**Density of states near the Fermi level, maximum atomic spin moment and degree of spin polarisation near the Fermi level in crystals of three elements**

For 12 crystals of three elements I give here the density of states near the Fermi level, maximum atomic spin moment and degree of spin polarisation near the Fermi level. The values come from my own calculations with revPBE, run in GPAW. Before these calculations I relaxed the crystal structures with a different method, PBE. I did not calculate the mean atomic mass: it follows from the formula alone.

| crystal | structure | DOS within 0.2 eV of the Fermi level (states/eV per atom) | max. spin moment of an atom (μB) | mean atomic mass (u) | degree of spin polarisation (%) |
|---|---|---|---|---|---|
| MnCrO4 | Cmmm | 0.306 | 2.486 | 28.5 | 76 |
| CrTlS2 | R3m | 0.367 | 2.666 | 80.1 | 53 |
| VBO3 | R-3c | 0.415 | 1.873 | 21.9 | 100 |
| Hf2TiSe6 | Immm | 0.539 | 0.526 | 97.6 | 65 |
| TaVSe5 | I4mm | 0.554 | 0.909 | 89.5 | 39 |
| BiFeO3 | R3c | 0.596 | 3.306 | 62.6 | 59 |
| MnCrP2 | P-3m1 | 0.609 | 1.609 | 42.2 | 7 |
| Co2AgRh | P3m1 | 0.784 | 1.873 | 82.2 | 35 |
| Mn6GePb | P4/mmm | 0.945 | 2.368 | 76.2 | 29 |
| Co2AgRu | P3m1 | 0.962 | 1.784 | 81.7 | 9 |
| FeCoPt2 | F-43m | 1.011 | 2.999 | 126.2 | 51 |
| Mn6GeSn | P4/mmm | 1.054 | 2.115 | 65.1 | 2 |

I see a general tendency for the density of states near the Fermi level to be lower in crystals whose degree of spin polarisation near the Fermi level is higher. Compare FeCoPt2 and MnCrP2. Although the degree of spin polarisation near the Fermi level of FeCoPt2 (51 %) is higher than that of MnCrP2 (7 %), the density of states near the Fermi level of FeCoPt2 (1.011 states/eV per atom) is higher than that of MnCrP2 (0.609 states/eV per atom). The 3 crystals that contain chromium have a mean density of states near the Fermi level of 0.427 states/eV per atom. The others average 0.762 states/eV per atom.